### Calculated density of states near the Fermi level, maximum atomic spin moment and substitution energy across silver-doped crystals

The table lists the density of states near the Fermi level, maximum atomic spin moment and substitution energy of 6 silver-doped crystals, which we calculate with r2SCAN in VASP 6.6.1.

| crystal | crystal structure | defect | DOS within 0.4 eV of the Fermi level (states/eV per atom) | max. spin moment of an atom (μB) | substitution energy (eV) |
|---|---|---|---|---|---|
| FeCo | CsCl type | Ag-doped, cell of 32 atoms | 0.335 | 3.0 | 1.72 |
| VPt3 | Cu3Au type | Ag-doped, cell of 32 atoms | 0.840 | 1.8 | 1.10 |
| MnAl2FeRh4 | P4/mmm | Ag-doped, cell of 32 atoms | 0.259 | 3.9 | 2.14 |
| FePt3 | P4/mmm | Ag-doped, cell of 32 atoms | 0.709 | 3.6 | 0.84 |
| TiAu2 | I4/mmm | Ag-doped, cell of 27 atoms | 0.514 | 0.5 | 0.66 |
| Fe | bcc | Ag-doped, cell of 32 atoms | 0.705 | 2.8 | 1.18 |

Where the maximum atomic spin moment is larger, the substitution energy is usually higher too. One exception involves Ag-doped FePt3 and Ag-doped Fe. The maximum atomic spin moment of Ag-doped FePt3 is larger (3.6 μB against 2.8 μB), but its substitution energy is lower (0.84 eV against 1.18 eV). The maximum atomic spin moment reaches its maximum for Ag-doped MnAl2FeRh4 (3.9 μB) and its minimum for Ag-doped TiAu2 (0.5 μB).